For 16 crystals that contain tantalum, the elastic constants C33 below were calculated with PET-OMat-S in UPET 0.3.1. No calculation enters the mean atomic mass, which follows from the formula.

```
crystal             C33 (GPa)  mean atomic mass (u)
Ta2NbN3 (P-62c)           623                 82.80
HfTaNbC3 (I4mm)           584                 81.40
TaNb4C5 (P-6m2)           570                 61.26
TaNb4N5 (I4/mmm)          490                 62.26
Ta3NbN2 (P3m1)            399                110.63
TaMnP (P4/nmm)            392                 88.95
Ti3Ta3Si2C4 (P3m1)        369                 65.89
TaSiC (P3_212)            368                 73.68
Ta3NbMo4 (P4/mmm)         345                127.44
Ta5Al2C3 (R-3m)           329                 99.47
Ta3Mo2 (I4/mmm)           328                146.95
TiTaSiC (R3m)             283                 67.23
Ta2NbSiC2 (I4mm)          276                 84.49
Ta2NbVSi2 (P3m1)          233                 93.65
TaAl6W (P4/mmm)           152                 65.84
TaGaCu4O8 (I-4m2)          38                 45.20
```

The elastic constant C33 is highest for Ta2NbN3 (623 GPa) and lowest for TaGaCu4O8 (38 GPa). Across these entries, mean atomic mass and elastic constant C33 vary without a clear connection. Averaged over the 3 crystals that contain nitrogen, the elastic constant C33 is 504 GPa. The remaining crystals average 328 GPa. That a crystal appears here does not mean it can be made. Some exist only on paper, and these calculations do not decide the question.